What follows is a table of 12 crystals of four elements, each given with its shear modulus, longitudinal speed of sound and transverse speed of sound. None of these figures was measured: they come from calculations with PET-OMAD-S, carried out in UPET 0.3.1.

| crystal | shear modulus (GPa) | longitudinal speed of sound (km/s) | transverse speed of sound (km/s) |
|---|---|---|---|
| Na4Mg3ZnAs4 (I-42m) | 19.72 | 4.26 | 2.435 |
| InBPN (P3m1) | 65.22 | 6.51 | 3.558 |
| CsGeI2Cl (Pmmm) | 10.47 | 2.76 | 1.515 |
| SnPbPCl (P2/m) | 19.24 | 3.39 | 1.756 |
| Li2Al2Te3Se (C2) | 13.22 | 3.49 | 1.824 |
| Mg2TiSiO6 (R3) | 98.27 | 8.99 | 5.045 |
| W2SiGeO8 (Pmmm) | 129.79 | 7.20 | 3.974 |
| Zn2Sn2Sb3P (C2) | 22.82 | 3.80 | 2.023 |
| Ca2YPC (P4/mmm) | 56.46 | 6.50 | 4.167 |
| Ti2TaPd3Ge3 (Amm2) | 62.39 | 5.06 | 2.522 |
| Y2Sc2InN5 (C2/m) | 111.91 | 7.36 | 4.349 |
| Mg2HfGeSe6 (R3) | 22.72 | 4.04 | 2.017 |

Crystals with a higher longitudinal speed of sound tend, on the whole, to have a higher transverse speed of sound as well. One departure from the rule concerns InBPN and Ca2YPC. Although InBPN has the higher longitudinal speed of sound (6.51 km/s, compared with 6.50 km/s), its transverse speed of sound of 3.558 km/s is lower than the 4.167 km/s of Ca2YPC. Among these crystals, Mg2TiSiO6 has the highest transverse speed of sound, at 5.045 km/s, and CsGeI2Cl the lowest, at 1.515 km/s.